Table of calculated outward shift of the neighbours, gap between filled and empty levels, maximum shift of a host atom and defect formation energy: point defects in crystals that contain selenium

We calculate the outward shift of the neighbours, gap between filled and empty levels, maximum shift of a host atom and defect formation energy of 9 point defects in crystals that contain selenium with PBEsol, using the unnamed code, and collect the values in the table below.

| crystal | crystal structure | defect | mean outward shift of neighbours (Å) | gap between filled and empty levels (eV) | max. shift of a host atom (Å) | defect formation energy (eV) |
|---|---|---|---|---|---|---|
| Sc2GeTe3Se | Imm2 | Te vacancy (site 1 of 3), cell of 34 atoms | −0.60 | 0.348 | 2.0 | 2.04 |
| Cd3SeS2 | Cm | Se vacancy (site 1 of 2), cell of 35 atoms | −0.36 | 1.437 | 0.7 | 2.55 |
| ZrSeS | – | S vacancy, sheet, cell of 35 atoms | 0.40 | 0.000 | 0.4 | 2.74 |
| TaNbWSe4S2 | – | Se vacancy (site 2 of 4), sheet, cell of 26 atoms | 0.14 | 0.000 | 0.3 | 2.78 |
| Cd7HgTe2Se6 | Amm2 | Te-on-Cd antisite (site 4 of 4), cell of 32 atoms | 0.16 | 0.065 | 0.3 | 2.45 |
| Na2SeO4 | Fddd | O vacancy, cell of 27 atoms | −0.21 | 3.068 | 0.3 | 1.38 |
| GaInTeSe | – | Se vacancy, sheet, cell of 35 atoms | −0.16 | 0.257 | 0.3 | 3.16 |
| Zn5Te2Se2S | R3m | Se-on-Te antisite (site 1 of 2), cell of 30 atoms | −0.13 | 0.418 | 0.2 | −0.67 |
| W4SeS7 | – | S vacancy (site 1 of 3), sheet, cell of 35 atoms | −0.03 | 1.342 | 0.1 | 3.05 |

Where the gap between filled and empty levels is larger, the outward shift of the neighbours is mostly smaller. The tendency does not hold between the O vacancy in Na2SeO4 and the Te vacancy in Sc2GeTe3Se: the gap between filled and empty levels is 3.068 eV for the O vacancy in Na2SeO4 and 0.348 eV for the Te vacancy in Sc2GeTe3Se, but the outward shift of the neighbours is −0.21 Å for the O vacancy in Na2SeO4 and −0.60 Å for the Te vacancy in Sc2GeTe3Se, so the O vacancy in Na2SeO4 has the larger outward shift of the neighbours. A further exception is the S vacancy in W4SeS7. Compared with the Se vacancy in GaInTeSe, it shows a larger gap between filled and empty levels (1.342 eV versus 0.257 eV) but an outward shift of the neighbours that is larger (−0.03 Å versus −0.16 Å). Among the 4 crystals that contain tellurium, the mean gap between filled and empty levels is 0.272 eV, against 1.169 eV for all other entries. The defect energies refer to neutral defects, with atoms exchanged with the pure elements.